## Mean nearest-neighbour distance and minimum direct gap of sheets that contain tellurium: calculated values

Each row of the table is one of 11 sheets that contain tellurium. The columns give mean nearest-neighbour distance and minimum direct gap, calculated with PBE+D3(BJ) and the unnamed program.

| crystal | form | mean nearest-neighbour distance (Å) | minimum direct gap (eV) |
|---|---|---|---|
| Sb2TeSeS | 3 layers | 2.7918 | 0.5 |
| GaSb3Te2Se4 | single layer | 2.7756 | 0.8 |
| Sb4Te3S3 | single layer | 2.7526 | 1.0 |
| In3TeSeS | 2 layers | 2.6442 | 1.1 |
| Bi3SbTe3Se3 | single layer | 2.9217 | 1.2 |
| Ga3In3Te4Se2 | single layer | 2.6265 | 1.4 |
| WTeS | single layer | 2.5066 | 1.5 |
| GaInTeS | single layer | 2.6007 | 1.6 |
| In6Te2Se3S | single layer | 2.6575 | 1.7 |
| Ga6TeSe3S2 | single layer | 2.4411 | 2.0 |
| AlGaTe2 | single layer | 2.5786 | 2.2 |

Next we compare the mean nearest-neighbour distance with the minimum direct gap. Crystals with a larger mean nearest-neighbour distance mostly have a smaller minimum direct gap. An exception to the trend: Bi3SbTe3Se3 has a larger mean nearest-neighbour distance than GaSb3Te2Se4 (2.9217 Å against 2.7756 Å), but a larger minimum direct gap (1.2 eV against 0.8 eV). We find the same kind of exception for In6Te2Se3S and Ga3In3Te4Se2. Here In6Te2Se3S has the larger mean nearest-neighbour distance, 2.6575 Å compared with 2.6265 Å. Its minimum direct gap should then follow the tendency. Instead, the minimum direct gap of In6Te2Se3S is larger, at 1.7 eV compared with 1.4 eV for Ga3In3Te4Se2. Look at the column for the mean nearest-neighbour distance. Its largest entry, 2.9217 Å, is that of Bi3SbTe3Se3. Its smallest entry, 2.4411 Å, is that of Ga6TeSe3S2.